## Point defects in crystals that contain oxygen compared by change in volume per atom and distance to the site's neighbours

Calculations with PBEsol in VASP gave the change in volume per atom and distance to the site's neighbours of the 9 point defects in crystals that contain oxygen in this table.

| crystal | crystal structure | defect | change in volume (%) | mean distance to neighbours (Å) |
|---|---|---|---|---|
| HfNbO4 | P-4m2 | In-doped, cell of 24 atoms | 3.707 | 2.37 |
| BaZrO3 | I4/mcm | N-doped, cell of 30 atoms | 0.619 | 2.16 |
| ScGaCu2O4 | P-3m1 | In-doped, cell of 32 atoms | 2.810 | 2.17 |
| ZnCdO2 | P3m1 | Al-doped, cell of 36 atoms | -0.538 | 1.82 |
| SrTiO3 | cubic perovskite | Fe-doped, cell of 40 atoms | -0.908 | 1.92 |
| CaHgSO | P6_3mc | 25% F, +1.6% biaxial strain in the (0001) plane | 2.624 | 2.46 |
| SiGe2SnO8 | C2/m | 12.5% Cl | 19.250 | 2.48 |
| ZnWO4 | P2/c | Al-doped, cell of 24 atoms | -2.490 | 1.95 |
| LaAlO3 | R-3c | Sc-doped, cell of 40 atoms | 2.788 | 2.03 |

Crystals with a larger distance to the site's neighbours mostly have a larger change in volume per atom. An exception: CaHgSO with 25% F has a larger distance to the site's neighbours than In-doped ScGaCu2O4 (2.46 Å against 2.17 Å), and still its change in volume per atom of 2.624 % is smaller than that of In-doped ScGaCu2O4, 2.810 %.

Likewise, Al-doped ZnWO4 has a larger distance to the site's neighbours than Al-doped ZnCdO2, 1.95 Å compared with 1.82 Å, and still its change in volume per atom is smaller, -2.490 % compared with -0.538 %. Of these, SiGe2SnO8 with 12.5% Cl has the largest change in volume per atom (19.250 %) and Al-doped ZnWO4 the smallest change in volume per atom (-2.490 %).